**A comparison of outward shift of the neighbours and maximum shift of a host atom among point defects in crystals that contain tantalum**

This section collects the outward shift of the neighbours and maximum shift of a host atom of 9 point defects in crystals that contain tantalum. Every value was obtained from EAM calculations carried out in LAMMPS.

```
crystal,crystal structure,defect,mean outward shift of neighbours (Å),max. shift of a host atom (Å)
TaWMo2,Heusler,"Mo vacancy, cell of 31 atoms",-0.069,0.07
TaWMo,I4mm,"Mo-on-W antisite, cell of 27 atoms",-0.002,0.01
Ta3W4,R3,"W-on-Ta antisite, cell of 35 atoms",-0.011,0.03
Ta,bcc,"Ta vacancy, cell of 31 atoms",-0.061,0.06
TaCo2,R-3m,"Co vacancy (site 2 of 2), +1% biaxial strain in the (111) plane, cell of 23 atoms",-0.161,0.19
Ta3WMo3,R3m,"Ta vacancy (site 3 of 3), cell of 27 atoms",-0.010,0.10
Ta7W,Im-3m,"W vacancy, cell of 31 atoms",-0.070,0.08
TaNi5,F-43m,"Ni-on-Ta antisite, cell of 24 atoms",0.002,0.02
TaFe2,cubic Laves,"Fe vacancy, cell of 23 atoms",-0.111,0.13
```

The outward shift of the neighbours ranges from −0.161 Å for the Co vacancy in TaCo2 to 0.002 Å for the Ni-on-Ta antisite in TaNi5. The outward shift of the neighbours and the maximum shift of a host atom broadly move in opposite directions. Where the outward shift of the neighbours is larger, the maximum shift of a host atom is usually smaller. The trend does not hold for every pair. For the Ta vacancy in Ta3WMo3 the outward shift of the neighbours is −0.010 Å, larger than the −0.069 Å of the Mo vacancy in TaWMo2, but the maximum shift of a host atom of the Ta vacancy in Ta3WMo3 is 0.10 Å, which is larger than the 0.07 Å found for the Mo vacancy in TaWMo2. For the 5 crystals that contain tungsten, the outward shift of the neighbours averages −0.032 Å. The remaining entries average −0.083 Å.